## A table of transverse speed of sound, longitudinal speed of sound and formation energy for crystals of space group C2/m

For 14 crystals of space group C2/m, the transverse speed of sound, longitudinal speed of sound and formation energy were computed with PET-OMat-S in UPET 0.3.1, and the results appear in the table.

```json
[
  {"crystal": "CrCoB8", "transverse speed of sound (km/s)": 6.76, "longitudinal speed of sound (km/s)": 10.98, "formation energy (eV/atom)": -0.142},
  {"crystal": "HfTi3C4", "transverse speed of sound (km/s)": 4.68, "longitudinal speed of sound (km/s)": 7.95, "formation energy (eV/atom)": -0.865},
  {"crystal": "HfV3C4", "transverse speed of sound (km/s)": 4.53, "longitudinal speed of sound (km/s)": 7.73, "formation energy (eV/atom)": -0.534},
  {"crystal": "WMo3N4", "transverse speed of sound (km/s)": 4.46, "longitudinal speed of sound (km/s)": 7.65, "formation energy (eV/atom)": -0.434},
  {"crystal": "CoNi2IrSi8", "transverse speed of sound (km/s)": 2.63, "longitudinal speed of sound (km/s)": 6.03, "formation energy (eV/atom)": -0.419},
  {"crystal": "Hf4CN3", "transverse speed of sound (km/s)": 3.36, "longitudinal speed of sound (km/s)": 5.80, "formation energy (eV/atom)": -1.649},
  {"crystal": "FeNi4", "transverse speed of sound (km/s)": 3.23, "longitudinal speed of sound (km/s)": 5.68, "formation energy (eV/atom)": -0.039},
  {"crystal": "Ir3RuSi8", "transverse speed of sound (km/s)": 2.40, "longitudinal speed of sound (km/s)": 5.51, "formation energy (eV/atom)": -0.455},
  {"crystal": "Al3NiPtRu", "transverse speed of sound (km/s)": 2.79, "longitudinal speed of sound (km/s)": 5.50, "formation energy (eV/atom)": -0.793},
  {"crystal": "Co4Ru", "transverse speed of sound (km/s)": 3.14, "longitudinal speed of sound (km/s)": 5.46, "formation energy (eV/atom)": 0.122},
  {"crystal": "AlAuC2N4", "transverse speed of sound (km/s)": 2.99, "longitudinal speed of sound (km/s)": 5.39, "formation energy (eV/atom)": -0.166},
  {"crystal": "Fe3NiPt2", "transverse speed of sound (km/s)": 2.40, "longitudinal speed of sound (km/s)": 4.63, "formation energy (eV/atom)": -0.102},
  {"crystal": "Ni4Pt3", "transverse speed of sound (km/s)": 2.29, "longitudinal speed of sound (km/s)": 4.62, "formation energy (eV/atom)": -0.040},
  {"crystal": "Fe2Ni4Pt3", "transverse speed of sound (km/s)": 2.45, "longitudinal speed of sound (km/s)": 4.15, "formation energy (eV/atom)": -0.151}
]
```

The longitudinal speed of sound and the transverse speed of sound tended to go up together in this table. Not every pair followed this tendency. CoNi2IrSi8 had the higher longitudinal speed of sound (6.03 km/s against 5.46 km/s for Co4Ru), yet its transverse speed of sound was lower: 2.63 km/s against 3.14 km/s.